Selected crystals of space group I4/mcm and their calculated band gaps

Calculations with LDA in GPAW 26.7.0 provided the band gaps of the 7 crystals of space group I4/mcm collected in the following table. The atomic positions and cell shapes were taken from earlier relaxations carried out with PBE. Unlike the other quantities, the mean atomic mass is determined by the formula alone and was not calculated.

| crystal | mean atomic mass (u) | band gap (eV) |
|---|---|---|
| CsPbI3 | 144.16 | 1.45 |
| CsPbBr3 | 115.96 | 1.74 |
| GaTe | 98.66 | 0.00 |
| MgHg2N2 | 90.70 | 0.00 |
| CsPbCl3 | 89.29 | 2.13 |
| Ba3HfO5 | 74.50 | 2.44 |
| YAlO3 | 32.78 | 3.58 |

Descending one group of the periodic table in a single element gives the series CsPbCl3 2.13 eV, CsPbBr3 1.74 eV, CsPbI3 1.45 eV, along which the band gap decreases throughout. In general, the mean atomic mass tends to be lower where the band gap is larger. CsPbBr3 and MgHg2N2 do not follow the tendency. The band gap is 1.74 eV for CsPbBr3 and 0.00 eV for MgHg2N2, so larger for CsPbBr3, while the mean atomic mass of CsPbBr3 (115.96 u) is higher than that of MgHg2N2 (90.70 u).

The band gaps given by LDA are typically lower than those found by measurement.